Crystals with the half-Heusler structure: volume per atom and band gap

The table lists the volume per atom and band gap of 11 crystals with the half-Heusler structure, calculated with PW91 in VASP. Unlike the other columns, the mean atomic mass follows directly from each formula.

| crystal | volume per atom (Å³) | mean atomic mass (u) | band gap (eV) |
|---|---|---|---|
| HfPtGe | 19.705 | 149 | 1.055 |
| TiNiGe | 15.195 | 60 | 0.615 |
| KAgO | 19.101 | 54 | 0.000 |
| KNaO | 18.894 | 26 | 1.733 |
| ScPdSb | 21.674 | 91 | 0.277 |
| ZrPdSn | 21.796 | 105 | 0.474 |
| KCuO | 16.880 | 40 | 0.000 |
| TiNiSn | 17.580 | 75 | 0.432 |
| KLiO | 16.700 | 21 | 2.362 |
| ZrPtGe | 20.007 | 120 | 1.186 |
| ZrNiSn | 19.429 | 90 | 0.479 |

Crystals with a higher mean atomic mass mostly have a larger volume per atom as well. TiNiGe departs from this pattern relative to KNaO. Its mean atomic mass is higher, 60 u against 26 u, while its volume per atom is smaller, 15.195 Å³ against 18.894 Å³. Averaged over the 3 crystals that contain zirconium, the volume per atom is 20.411 Å³. For the rest it is 18.216 Å³. PW91 usually gives volumes slightly larger than measured, and therefore densities slightly too low.